The following table gathers calculated formation energy and volume per atom for 14 crystals of space group Cm. The calculations were performed in MACE at the MACE-MPA-0+D3(BJ) level.

| crystal | formation energy (eV/atom) | volume per atom (Å³) |
|---|---|---|
| GaAlP2 | −0.49 | 20.32 |
| AlGa5As6 | −0.34 | 22.83 |
| Ga5InAs5P | −0.29 | 23.40 |
| Ga4Se3S | −0.63 | 23.89 |
| ZrHf3Se2S6 | −1.60 | 22.27 |
| LaLu5Sc2O12 | −3.80 | 13.18 |
| Ga2In2Sb3As | −0.11 | 30.17 |
| GaInO3 | −1.86 | 12.18 |
| Rb2KNaS6 | −0.91 | 27.22 |
| Al6Sb5P | −0.14 | 27.12 |
| CsLaZrHfO6 | −3.39 | 14.64 |
| Bi2Sb2Te3Se3 | −0.26 | 30.10 |
| ScAl2InSe6 | −0.94 | 23.68 |
| AlGaInSb3 | −0.07 | 30.65 |

Taken as a whole, the table shows the volume per atom increasing with the formation energy, albeit not in every case. Compare Ga5InAs5P with Rb2KNaS6. With −0.29 eV/atom against −0.91 eV/atom, Ga5InAs5P has a higher formation energy, yet its volume per atom of 23.40 Å³ is smaller than the 27.22 Å³ of Rb2KNaS6.